This table contains calculated values of the minimum direct gap, ionisation energy and electron affinity for 10 films with (100) faces. The calculations were made with PBEsol in GPAW. The calculations were based on structures previously relaxed with PBE.

```
crystal,crystal structure,film,minimum direct gap (eV),ionisation energy (eV),electron affinity (eV)
YTaO4(100),I-4m2,4.0 Å,4.689,7.053,2.7
ZrHfO4(100),I-4m2,4.0 Å,4.668,7.391,3.0
SiO2(100),–,"8 Å, O at the surface",4.437,8.475,4.0
ZrHfTi2O8(100),I-4m2,6.8 Å,3.150,7.269,4.2
TiO2(100),C2/m,11.7 Å,2.952,7.554,4.8
TiSnPb2O6(100),I4/m,8.5 Å,1.843,5.847,4.2
GaIn4As5(100),Imm2,4.3 Å,1.632,5.098,3.6
LiBeAs(100),–,"9 Å, Li at the surface",1.386,4.267,3.2
AuPS4(100),I-4,6.6 Å,1.177,5.945,5.0
AlGa4P5(100),Imm2,5.8 Å,0.750,5.522,5.1
```

A tendency is seen for the ionisation energy to be higher in crystals whose minimum direct gap is larger. YTaO4(100) does not follow this tendency. Compared with TiO2(100), it has the larger minimum direct gap (4.689 eV against 2.952 eV), but the lower ionisation energy (7.053 eV against 7.554 eV). Averaged over the 6 crystals that contain oxygen, the ionisation energy is 7.265 eV. Over the other crystals it is 5.208 eV. The highest ionisation energy in the table is found for SiO2(100) (8.475 eV), the lowest for LiBeAs(100) (4.267 eV).